## Elemental crystals, with density and volume per atom

Here are 12 elemental crystals. The density and volume per atom in each row come from BEEF-vdW calculations run in VASP.

```
crystal        density (g/cm³)  volume per atom (Å³)
Mg (hcp)                   1.8                 22.93
Sr (hcp)                   2.6                 56.39
Ge (diamond)               4.9                 24.39
Te (R-3m)                  6.3                 33.79
Sn (I4_1/amd)              6.7                 29.35
Sb (bcc)                   7.2                 27.98
Ni (fcc)                   8.8                 11.05
Ag (fcc)                   9.7                 18.56
Ru (hcp)                  12.1                 13.90
Au (fcc)                  17.6                 18.60
W (bcc)                   18.8                 16.22
Pt (fcc)                  20.3                 15.93
```

- The density ranges from 1.8 g/cm³ for Mg up to 20.3 g/cm³ for Pt.
- Crystals with a larger volume per atom mostly have a lower density.
- Te and Mg go against this. Te has the larger volume per atom, 33.79 Å³ to 22.93 Å³, while its density of 6.3 g/cm³ is higher than the 1.8 g/cm³ of Mg.
- Te has the larger volume per atom, yet it is the denser of the two. The reason is mass: its atoms weigh 127.60 u on average, against 24.30 u for Mg. Density is mean atomic mass over volume per atom, so the heavier atoms more than make up for the extra volume.
- Same volume per atom within a small margin, 18.56 Å³ for Ag and 18.60 Å³ for Au, but a clear gap in density: 9.7 g/cm³ and 17.6 g/cm³.